# The bulk modulus and mean nearest-neighbour distance of crystals of two elements

The table below lists the calculated bulk modulus and mean nearest-neighbour distance of 6 crystals of two elements, obtained with PBEsol in VASP 6.6.1.

| crystal | structure | bulk modulus (GPa) | mean nearest-neighbour distance (Å) |
|---|---|---|---|
| TiRu2 | Cmmm | 246.41 | 2.6253 |
| AlAs | rock salt | 88.55 | 2.6260 |
| NiIr3 | Cu3Au type | 339.11 | 2.6631 |
| Ti2In | P6_3/mmc | 116.06 | 2.7436 |
| CaLi3 | Cu3Au type | 14.94 | 3.3477 |
| Cs3Rb | Fm-3m | 2.26 | 5.0963 |

- The mean nearest-neighbour distance and the bulk modulus tend to run counter to each other, with a larger mean nearest-neighbour distance generally accompanied by a lower bulk modulus.
- NiIr3 does not fit this tendency: its mean nearest-neighbour distance is larger than that of TiRu2 (2.6631 Å against 2.6253 Å), yet its bulk modulus is higher (339.11 GPa against 246.41 GPa).
- Although TiRu2 and AlAs are almost identical in mean nearest-neighbour distance (2.6253 Å versus 2.6260 Å), they differ noticeably in bulk modulus (246.41 GPa versus 88.55 GPa).
- The largest mean nearest-neighbour distance in the table belongs to Cs3Rb (5.0963 Å), and the smallest to TiRu2 (2.6253 Å).